## Crystals that contain antimony, computed shear modulus, effective electron mass and transverse speed of sound

Below are shear modulus, effective electron mass and transverse speed of sound of 11 crystals that contain antimony. The values come from r2SCAN calculations run in the unnamed code.

| crystal | structure | shear modulus (GPa) | electron mass (mₑ) | transverse speed of sound (km/s) |
|---|---|---|---|---|
| Mg2BiSb3O12 | Cmm2 | 96 | 0.30 | 3.9 |
| AlSb | zinc blende | 32 | 0.31 | 2.8 |
| K2GeSnSb2 | P3m1 | 16 | 0.19 | 2.0 |
| GaAlSb2 | P3m1 | 33 | 0.08 | 2.6 |
| SbNO | I2_12_12_1 | 12 | 0.45 | 1.7 |
| MgSiSbAs | I2_12_12_1 | 27 | 0.19 | 2.6 |
| Ba2AgSbO6 | I4/m | 43 | 2.30 | 2.5 |
| Mg2Bi3SbO12 | Cmm2 | 78 | 0.21 | 3.2 |
| BaCa3Sb2O | I4mm | 26 | 0.22 | 2.5 |
| Al2In2SbAs3 | Pm | 33 | 0.07 | 2.6 |
| ZnSiSbAs | I2_12_12_1 | 40 | 0.09 | 2.9 |

The largest effective electron mass in the table belongs to Ba2AgSbO6 (2.30 mₑ), the smallest to Al2In2SbAs3 (0.07 mₑ). No clear link between effective electron mass and transverse speed of sound appears in these data.

Whether all of these crystals can be made is not settled by calculations of this kind. Some are known only on paper.